What follows is a table of effective electron mass and formation energy for 10 crystals that contain arsenic, computed with MS2 in VASP 6.6.1. The column for mean atomic mass doesn't depend on the calculations at all, only on the formula.

| crystal | structure | mean atomic mass (u) | electron mass (mₑ) | formation energy (eV/atom) |
|---|---|---|---|---|
| Li2TaAsO6 | P4/m | 37 | 0.34 | -2.09 |
| Al3SbAsP | Cm | 51 | 0.33 | -0.49 |
| Al3Ga2Sb4As | Imm2 | 78 | 0.12 | -0.24 |
| Al2BSb2As | P3m1 | 64 | 0.17 | -0.02 |
| Al2AsP | R3m | 40 | 0.33 | -0.67 |
| Ca2Cd2SbAsI2 | Fmm2 | 94 | 0.22 | -0.68 |
| Y2VAsO8 | I-4m2 | 36 | 2.28 | -2.87 |
| CaAs2C | R-3m | 50 | 0.84 | 0.27 |
| AlGaSbAs | R3m | 73 | 0.23 | -0.31 |
| Ca6As3BrCl2 | P31m | 51 | 0.34 | -1.67 |

- Crystals with a higher mean atomic mass mostly have a smaller effective electron mass, though not in every case.
- An exception shows up with Ca6As3BrCl2, whose mean atomic mass of 51 u is higher than that of Al2AsP (40 u). Its effective electron mass, 0.34 mₑ, is nonetheless larger than the 0.33 mₑ of Al2AsP.
- For Al3Ga2Sb4As the effective electron mass is 0.12 mₑ, the smallest in the set, whereas Y2VAsO8 reaches 2.28 mₑ, the largest.
- The 5 crystals that contain antimony have a mean effective electron mass of 0.21 mₑ, the others one of 0.83 mₑ.